**Minimum optical phonon frequency and bulk modulus of crystals that contain lead**

I calculated the minimum optical phonon frequency and bulk modulus of 10 crystals that contain lead with PET-OMat-S, using UPET, and the table lists the results.

| crystal | structure | min. optical phonon at Γ (cm⁻¹) | bulk modulus (GPa) |
|---|---|---|---|
| RhPb | NiAs type | 98.62 | 106 |
| Co2PbAs2H2O10 | C2/m | 40.77 | 75 |
| GePb4C3 | P-4m2 | 39.77 | 64 |
| Li4InAgPb2 | R-3m | 37.42 | 34 |
| CaFe2PbO6 | P4/mmm | 35.06 | 132 |
| Si4Pb | R3m | 30.76 | 62 |
| Ge5Pb3 | P3m1 | 18.05 | 40 |
| CdPb2Se3 | Immm | -41.13 | 48 |
| Na2GePbS4 | C2/m | -78.28 | 24 |
| Ru2SnPbO6 | P4/mmm | -151.73 | 160 |

The minimum optical phonon frequency ranges from -151.73 cm⁻¹ for Ru2SnPbO6 to 98.62 cm⁻¹ for RhPb. In this table the minimum optical phonon frequency and the bulk modulus show no clear relation.

I list imaginary phonon frequencies in the table as negative numbers. Any such entry shows that the structure, as given, is not stable.